The table below lists the mean nearest-neighbour distance and band gap of 9 crystals that contain oxygen, calculated with PBE+rVV10L in VASP.

```
crystal    structure  mean nearest-neighbour distance (Å)  band gap (eV)
ScAlO3           R3c                               1.9228          4.668
HfO2        fluorite                               2.1911          3.768
ZrO2          P2_1/c                               2.0933          3.583
Hf2N2O        Cmc2_1                               1.9826          3.220
Sr2HfTiO6       P4mm                               2.1453          1.774
K3AuO          Pm-3m                               2.8485          0.478
Ba2TiTaO6     P4/mmm                               2.1846          0.000
Ca2HfRuO6       I4/m                               2.0875          0.000
Ca2TiRuO6       I4/m                               2.0523          0.000
```

In this table, the mean nearest-neighbour distance and the band gap show no clear relation. Splitting the table helps here: 3 crystals contain titanium, with a mean band gap of 0.591 eV, against 2.619 eV for the others. Take HfO2 and Ba2TiTaO6: their mean nearest-neighbour distance hardly differs (2.1911 Å versus 2.1846 Å), yet their band gap is 3.768 eV and 0.000 eV.